Using UPET with PET-OMAD-S, the shear modulus and mean nearest-neighbour distance were calculated for 9 crystals that contain aluminium, and the results are collected below.

```
crystal                shear modulus (GPa)  mean nearest-neighbour distance (Å)
Al3GaSb4 (P-43m)                     28.60                                2.657
Ti6AlInC2 (Pmma)                     85.61                                2.250
AlInPt (half-Heusler)                27.68                                2.668
AlInS3 (Cm)                          28.56                                2.377
Al3Ga3Sb2As2P2 (Pm)                  33.19                                2.440
AlGaBiAs (R3m)                       23.21                                2.540
Al5SbAs4 (Imm2)                      34.36                                2.478
AlGa3InAs5 (Cm)                      32.88                                2.469
Sc2AlGa2N5 (I-4m2)                   65.54                                1.975
```

- The largest mean nearest-neighbour distance in the table belongs to AlInPt (2.668 Å). The smallest belongs to Sc2AlGa2N5 (1.975 Å).
- In general, the shear modulus is lower where the mean nearest-neighbour distance is larger, although the trend is not strict.
- The tendency does not hold for Al5SbAs4 and AlInS3. Although Al5SbAs4 has a larger mean nearest-neighbour distance (2.478 Å, against 2.377 Å for AlInS3), its shear modulus of 34.36 GPa is higher than the 28.56 GPa of AlInS3.